Elastic constant C44, bulk modulus and mean nearest-neighbour distance for a set of crystals that contain copper

The following table collects the calculated elastic constant C44, bulk modulus and mean nearest-neighbour distance of 13 crystals that contain copper. The calculations were carried out in UPET 0.3.1 at the PET-OMat-S level.

| crystal | structure | C44 (GPa) | bulk modulus (GPa) | mean nearest-neighbour distance (Å) |
|---|---|---|---|---|
| FeCuSn2O6 | R3 | 44 | 146.7 | 2.0427 |
| Cr2Cu2C | P4/mmm | 84 | 140.5 | 2.1014 |
| Mn6FeCu | Pm-3 | 68 | 119.0 | 2.2973 |
| Zn3Cu3P4 | P-43m | 32 | 88.5 | 2.3752 |
| Cr2Cu2AsP | P4mm | 43 | 111.0 | 2.3795 |
| ZnCuP | half-Heusler | 50 | 89.0 | 2.4568 |
| TiCu3 | Fm-3m | 88 | 137.5 | 2.5630 |
| TiAl3Cu | P3m1 | 44 | 90.7 | 2.5861 |
| Mn3CuAg2 | P3m1 | 30 | 84.1 | 2.6533 |
| CaCu4Sb12 | Im-3 | 11 | 59.2 | 2.7503 |
| InCu2Ag3 | P-6m2 | 32 | 85.6 | 2.7634 |
| HfCu | CsCl type | 46 | 123.9 | 2.8004 |
| La2CoCuSb4 | P-4m2 | 23 | 64.9 | 2.9152 |

A higher bulk modulus goes, as a rule, with a higher elastic constant C44. The tendency does not hold for FeCuSn2O6 and Mn6FeCu. With a bulk modulus of 146.7 GPa, FeCuSn2O6 exceeds Mn6FeCu (119.0 GPa), but the elastic constant C44 of FeCuSn2O6, 44 GPa, is lower than that of Mn6FeCu, 68 GPa. The tendency is also violated by Cr2Cu2AsP relative to ZnCuP. With 111.0 GPa, the bulk modulus of Cr2Cu2AsP is higher than the 89.0 GPa of ZnCuP, whereas the elastic constant C44 of Cr2Cu2AsP is lower, at 43 GPa against 50 GPa. The bulk modulus ranges from 59.2 GPa for CaCu4Sb12 to 146.7 GPa for FeCuSn2O6.